### Crystals that contain chromium: net spin moments per atom

Here we collect calculated net spin moments per atom for 11 crystals that contain chromium. The calculations used AM05 and were run in Quantum ESPRESSO. We took the structures as relaxed with PBEsol and did not relax them again. The mean atomic mass is included for reference. It is fixed by the formula, not computed.

```
crystal,mean atomic mass (u),net moment per atom (μB)
MnCrTe2 (P-3m1),90.5,1.8
CrCoTe2 (P-3m1),91.5,1.1
CrCo2Si (Heusler),49.5,1.0
CrFeTe2 (P-3m1),90.8,1.0
HfCrSb2 (P-3m1),118.5,0.7
CrNiTe2 (P-3m1),91.5,0.7
Zr4Cr3N7 (C2/m),44.2,0.5
TiCrSb2 (P-3m1),85.8,0.5
Hf4Cr3N7 (C2/m),69.1,0.5
CrNiO3 (R3c),31.7,0.3
NbCrCN (P4/mmm),42.7,0.0
```

The net spin moment per atom and the mean atomic mass tend to go together in this table: a larger net spin moment per atom usually comes with a higher mean atomic mass. The trend does not hold for MnCrTe2 and HfCrSb2. The net spin moment per atom is 1.8 μB for MnCrTe2 and 0.7 μB for HfCrSb2, while the mean atomic mass is 90.5 u and 118.5 u respectively, so the mean atomic mass of MnCrTe2 is lower. Of all the crystals listed, MnCrTe2 has the largest net spin moment per atom, at 1.8 μB. The smallest value belongs to NbCrCN, at 0.0 μB. Of the crystals in the table, 4 contain tellurium. Their mean net spin moment per atom is 1.1 μB, while the others average 0.5 μB.